# Crystals of space group P-43m: density and mean nearest-neighbour distance

The following table contains calculated density and mean nearest-neighbour distance for 10 crystals of space group P-43m. The calculations used LDA as implemented in GPAW. The column of mean atomic mass depends only on the formula of each crystal, not on the calculations.

| crystal | mean atomic mass (u) | density (g/cm³) | mean nearest-neighbour distance (Å) |
|---|---|---|---|
| In4SbAs3 | 101 | 5.840 | 2.6367 |
| Mg4Ni3AgSb4 | 72 | 6.523 | 2.5941 |
| Cd4Te3S | 108 | 5.943 | 2.6186 |
| Al3InP4 | 40 | 3.143 | 2.3785 |
| GaAl3N4 | 26 | 4.048 | 1.8939 |
| Be4SeS3 | 26 | 3.025 | 2.1025 |
| In4SbP3 | 84 | 5.263 | 2.5665 |
| Cd4TeS3 | 84 | 5.418 | 2.5381 |
| VCu3Se4 | 70 | 5.751 | 2.3402 |
| In4SbN3 | 78 | 6.926 | 2.2635 |

The mean atomic mass and the mean nearest-neighbour distance tend to increase together across the table. Cd4TeS3 and Mg4Ni3AgSb4 are one exception. Cd4TeS3 has the higher mean atomic mass of the two, 84 u compared with 72 u, while its mean nearest-neighbour distance, 2.5381 Å, is smaller than that of Mg4Ni3AgSb4, 2.5941 Å. In addition, In4SbN3 has a higher mean atomic mass than Al3InP4 (78 u and 40 u, respectively) but a smaller mean nearest-neighbour distance (2.2635 Å and 2.3785 Å, respectively), which constitutes a further exception. For In4SbN3 2.2635 Å, In4SbP3 2.5665 Å, In4SbAs3 2.6367 Å, which differ only in one element taken from successive periods of the same group, the mean nearest-neighbour distance increases steadily. The mean nearest-neighbour distance is largest for In4SbAs3, at 2.6367 Å, and smallest for GaAl3N4, at 1.8939 Å.